The table below lists the effective electron masses I have calculated so far for 12 crystals with the cubic perovskite structure, using LDA in FLEUR MaX-R8.1. The crystal structures used here had already been relaxed with r2SCAN before I ran these calculations. I list the mean atomic mass for reference. It comes from the chemical formula, not from the calculations.

| crystal | electron mass (mₑ) | mean atomic mass (u) |
|---|---|---|
| CaSnO3 | 0.22 | 41.4 |
| KCdF3 | 0.44 | 41.7 |
| BaTiO3 | 0.57 | 46.6 |
| CsCdF3 | 0.39 | 60.5 |
| NaCaBr3 | 0.40 | 60.6 |
| BaSnO3 | 0.15 | 60.8 |
| KPbCl3 | 0.25 | 70.5 |
| SnPbO3 | 0.24 | 74.8 |
| CsCaBr3 | 0.32 | 82.5 |
| HfPbO3 | 0.26 | 86.7 |
| CaTlBr3 | 0.46 | 96.8 |
| CsPbBr3 | 0.20 | 116.0 |

Among these results, BaSnO3 has the smallest effective electron mass (0.15 mₑ) and BaTiO3 the largest effective electron mass (0.57 mₑ). As far as these results go, there is no clear link between mean atomic mass and effective electron mass. For the 3 entries that contain tin, I get a mean effective electron mass of 0.20 mₑ. The other crystals give a mean of 0.37 mₑ.